### Computed band gaps of crystals that contain bismuth

For 10 crystals that contain bismuth, I calculated the band gaps with LDA in GPAW 26.7.0, and the results are in the table below. For the geometries, I used structures relaxed with rVV10. Keep in mind that the mean atomic mass comes from the formula, not from the calculations.

| crystal | mean atomic mass (u) | band gap (eV) |
|---|---|---|
| GeSnBi4S8 (C2/m) | 91.70 | 0.463 |
| Ga2GeBi2Se7 (P-3m1) | 98.57 | 0.000 |
| GeSnBi4Se8 (C2/m) | 118.50 | 0.193 |
| GeBi4Te7 (P-3m1) | 150.15 | 0.407 |
| Ga2GeBi2S7 (P-3m1) | 71.20 | 0.000 |
| BiTeS2 (C2) | 100.17 | 0.276 |
| Ga2BiI (P3m1) | 118.83 | 0.000 |
| Ga2GeBi2Te7 (P-3m1) | 126.94 | 0.000 |
| InGeBi3Te7 (P3m1) | 142.30 | 0.168 |
| In2GeBi2Te7 (P-3m1) | 134.45 | 0.000 |

Take GeSnBi4Se8 and Ga2BiI. Their mean atomic mass is almost equal (118.50 u against 118.83 u), while their band gap differs clearly (0.193 eV against 0.000 eV). For these crystals, the band gap does not follow the mean atomic mass in any obvious way. The 4 crystals that contain gallium have a mean band gap of 0.000 eV, and the others one of 0.251 eV.